For 6 crystals of space group Ibam that contain rhodium I computed the lattice parameters c with PBE in VASP. The table gives the results. The mean atomic mass is taken from the formula and is not an output of the calculations.

```
crystal,mean atomic mass (u),c (Å)
TiFe2Pt3Rh2,119,7.83
Er2Fe2RhSn5,114,6.18
Lu2NiRh2Ge5,98,5.88
Tm2V5Rh3,90,5.88
Dy2V5Rh3,89,5.91
La2Mn2RhSi5,63,5.79
```

Most crystals with a larger lattice parameter c also have a higher mean atomic mass. One exception is Dy2V5Rh3: its lattice parameter c is larger than that of Lu2NiRh2Ge5 (5.91 Å against 5.88 Å), yet its mean atomic mass is lower (89 u against 98 u). The largest lattice parameter c I found is that of TiFe2Pt3Rh2 (7.83 Å). The smallest lattice parameter c is that of La2Mn2RhSi5 (5.79 Å).